### Point defects in crystals that contain tantalum, calculated density of states near the Fermi level and distance to the site's neighbours

For 9 point defects in crystals that contain tantalum, density of states near the Fermi level and distance to the site's neighbours were calculated with PBE using Quantum ESPRESSO. The results are tabulated below.

| crystal | crystal structure | defect | DOS within 0.4 eV of the Fermi level (states/eV per atom) | mean distance to neighbours (Å) |
|---|---|---|---|---|
| Ta3Nb2C5 | I4/mmm | 20% B | 0.338 | 2.262 |
| Ti3Ta3Al2C4 | P3m1 | 11.1% Hf | 0.315 | 2.257 |
| TaMoS4 | – | 6.25% P, sheet | 0.491 | 2.440 |
| TaWS4 | – | 4.17% Cl, sheet | 0.360 | 2.529 |
| Ba2HfTaO6 | P4/mmm | P-doped, cell of 30 atoms | 0.165 | 2.350 |
| Ta | bcc | 12.5% Mn | 1.187 | 2.823 |
| ZrTaC2 | R-3m | Mn-doped, cell of 28 atoms | 0.335 | 2.255 |
| Ta3Al5 | Pmmm | 16.7% Zr, +1.2% biaxial strain in the (010) plane | 0.470 | 2.901 |
| ZrTa4C5 | R-3m | 25% W | 0.336 | 2.210 |

The density of states near the Fermi level ranges from 0.165 states/eV per atom for P-doped Ba2HfTaO6 to 1.187 states/eV per atom for Ta with 12.5% Mn. Where the distance to the site's neighbours is larger, the density of states near the Fermi level is mostly higher as well. Against this tendency, P-doped Ba2HfTaO6 has a larger distance to the site's neighbours than ZrTa4C5 with 25% W (2.350 Å against 2.210 Å) and still a lower density of states near the Fermi level (0.165 states/eV per atom against 0.336 states/eV per atom).